### Results for minimum optical phonon frequency and shear modulus of crystals that contain arsenic

For 11 crystals that contain arsenic, the minimum optical phonon frequency and shear modulus were calculated with MACE-MPA-0 in MACE 0.3.16, and the results are collected in the following table. The mean atomic mass is included for comparison. It is obtained from the formula rather than from the calculations.

<table>
<tr><th>crystal</th><th>min. optical phonon at Γ (cm⁻¹)</th><th>mean atomic mass (u)</th><th>shear modulus (GPa)</th></tr>
<tr><td>Al5AsP2N2 (Cm)</td><td>98</td><td>30.0</td><td>45.7</td></tr>
<tr><td>Ga3B3AsN5 (Cm)</td><td>80</td><td>32.2</td><td>45.1</td></tr>
<tr><td>Al3AsP2 (Imm2)</td><td>116</td><td>36.3</td><td>42.4</td></tr>
<tr><td>MgSiAs2 (P3m1)</td><td>63</td><td>50.6</td><td>12.1</td></tr>
<tr><td>Al4Sb2AsP (I-4)</td><td>83</td><td>57.2</td><td>32.3</td></tr>
<tr><td>Sc2Ga2As3N (I4/mmm)</td><td>−146</td><td>58.5</td><td>43.6</td></tr>
<tr><td>Al3Ga4As7 (Cm)</td><td>63</td><td>63.2</td><td>34.2</td></tr>
<tr><td>Al2InAs3 (Cm)</td><td>47</td><td>65.6</td><td>29.4</td></tr>
<tr><td>Al4Ga4Sb3As5 (Pm)</td><td>44</td><td>70.4</td><td>29.5</td></tr>
<tr><td>AlGa5Sb3As3 (P3m1)</td><td>30</td><td>80.5</td><td>27.6</td></tr>
<tr><td>BaSrIn2As2 (Pm)</td><td>54</td><td>100.7</td><td>21.1</td></tr>
</table>

At one end of the range lies Al3AsP2, with a minimum optical phonon frequency of 116 cm⁻¹, and at the other end lies Sc2Ga2As3N, with a minimum optical phonon frequency of −146 cm⁻¹. Crystals with a higher minimum optical phonon frequency tend to have a lower mean atomic mass. The tendency does not hold for BaSrIn2As2 and Sc2Ga2As3N. Here BaSrIn2As2 has the higher minimum optical phonon frequency (54 cm⁻¹, against −146 cm⁻¹ for Sc2Ga2As3N), but its mean atomic mass, 100.7 u, is higher than the 58.5 u found for Sc2Ga2As3N. A mean minimum optical phonon frequency of 99 cm⁻¹ is obtained for the 3 crystals that contain phosphorus, as compared with 29 cm⁻¹ for the others. Where a phonon frequency appears as negative in the table, an imaginary frequency is meant, and the structure is thereby shown not to be stable in this form. Not all of the crystals considered here are necessarily accessible in practice. Calculations of this kind do not decide that question, and some of the crystals exist only on paper.